# Carbon vacancies: defect formation energy, outward shift of the neighbours and maximum shift of a host atom

This entry collects calculated values of the defect formation energy, outward shift of the neighbours and maximum shift of a host atom for 9 carbon vacancies. All calculations were carried out in UPET 0.3.1 at the PET-OMAD-S level.

```
crystal    crystal structure                                                                 defect  defect formation energy (eV)  mean outward shift of neighbours (Å)  max. shift of a host atom (Å)
NbSiC2                P6_3mc                    C vacancy (next to 3 Nb and 1 Si), cell of 31 atoms                          0.82                                -0.091                          0.132
Ta2C               CdI2 type  C vacancy, −1.5% biaxial strain in the (0001) plane, cell of 26 atoms                          2.42                                 0.029                          0.038
ScTaC2              P6_3/mmc                                            C vacancy, cell of 31 atoms                         -0.03                                 0.049                          0.230
Ta2NbC3                P-3m1                             C vacancy (next to 6 Ta), cell of 23 atoms                          0.50                                 0.049                          0.050
Ta7NbC8                 C2/m                              C vacancy (site 1 of 4), cell of 31 atoms                          0.24                                 0.067                          0.081
TiTa2C3                 Immm                              C vacancy (site 2 of 2), cell of 29 atoms                          0.71                                 0.079                          0.097
HfTi3C2N2               Pmm2                             C vacancy (next to 6 Ti), cell of 31 atoms                          1.61                                 0.108                          0.123
NbVC2                   R-3m                                            C vacancy, cell of 27 atoms                         -0.53                                 0.112                          0.159
TaSi3C4                   Cm                              C vacancy (site 3 of 4), cell of 23 atoms                         -0.36                                 0.188                          1.436
```

The maximum shift of a host atom and the defect formation energy tend to move in opposite directions: where the maximum shift of a host atom is larger, the defect formation energy is mostly lower. One departure from this pattern concerns the C vacancy in NbSiC2 and the C vacancy in Ta7NbC8. The maximum shift of a host atom of the C vacancy in NbSiC2 is larger (0.132 Å against 0.081 Å), while its defect formation energy is higher (0.82 eV against 0.24 eV). Of all entries, the defect formation energy is highest for the C vacancy in Ta2C and lowest for the C vacancy in NbVC2, the values being 2.42 eV and -0.53 eV respectively. The energies listed apply to neutral defects, where atoms are exchanged with the pure elements.